### Data on single layers: minimum direct gap and mean nearest-neighbour distance

The table below lists the minimum direct gap and mean nearest-neighbour distance of 12 single layers, all calculated with PBEsol in GPAW.

```
crystal,minimum direct gap (eV),mean nearest-neighbour distance (Å)
Zr2BrN2Cl,2.0,2.3489
AgBr,1.8,2.7115
CdBi2Se4,1.2,2.8227
As4Se5S,1.1,2.6212
ZnGeSe2,0.8,2.4558
ScGe2SbS5,0.8,2.6096
MoS3,0.8,2.1899
GaBiTeSe2,0.7,2.7452
Sb2As2Te3Se3,0.6,2.7465
WPBr,0.4,2.5012
ZrHf3Se7S,0.4,2.6256
ZrVPTe2,0.3,2.5805
```

Across these entries, the mean nearest-neighbour distance does not follow the minimum direct gap in any recognizable way.